## Calculated lattice parameter a and density of states near the Fermi level for crystals of space group I4/mmm that contain arsenic

For each of 8 crystals of space group I4/mmm that contain arsenic, the lattice parameter a and density of states near the Fermi level were calculated with rSCAN in VASP 6.6.1 and entered in the table below.

```
crystal   a (Å)  DOS within 0.2 eV of the Fermi level (states/eV per atom)
BaZn2As2  4.110                                                       0.02
LaPd2As2  4.322                                                       0.30
BaRu2As2  4.165                                                       0.34
CaPd2As2  4.299                                                       0.36
SrPd2As2  4.392                                                       0.38
BaPd2As2  4.491                                                       0.44
BaRh2As2  4.052                                                       0.66
BaNi2As2  4.095                                                       0.70
```

As far as this table goes, the lattice parameter a does not follow the density of states near the Fermi level in any clear way. The 4 crystals that contain palladium have a mean lattice parameter a of 4.376 Å, the remainder one of 4.106 Å.